Using HSE06 as implemented in PySCF 2.15.1, the band gaps of 11 crystals that contain phosphorus were calculated. The results are shown below. Structural relaxation had been done earlier, with LDA. The mean atomic mass is not a result of the calculations but follows directly from the formula.

| crystal | band gap (eV) | mean atomic mass (u) |
|---|---|---|
| BP (zinc blende) | 2.1 | 21 |
| AlB3P4 (P-43m) | 1.7 | 23 |
| AlBP2 (P-4m2) | 1.3 | 25 |
| Al3BP4 (P-43m) | 1.9 | 27 |
| AlP (zinc blende) | 2.3 | 29 |
| Al3SbP2 (P3m1) | 0.8 | 44 |
| GaIn3P4 (P-43m) | 1.7 | 67 |
| InP (zinc blende) | 1.5 | 73 |
| In4SbP3 (P-43m) | 0.6 | 84 |
| In3SbP2 (P3m1) | 0.0 | 88 |
| In2SbP (P-4m2) | 0.5 | 96 |

As a rule, though with some exceptions, the crystals with the larger band gaps have the lower mean atomic masses. Not every pair follows the pattern. For AlP and AlB3P4, the band gaps are 2.3 eV and 1.7 eV, so AlP has the larger band gap, yet the mean atomic masses are 29 u and 23 u, and the mean atomic mass of AlP is the higher one. Among the 4 crystals that contain antimony, the band gap averages 0.5 eV, while the others average 1.8 eV.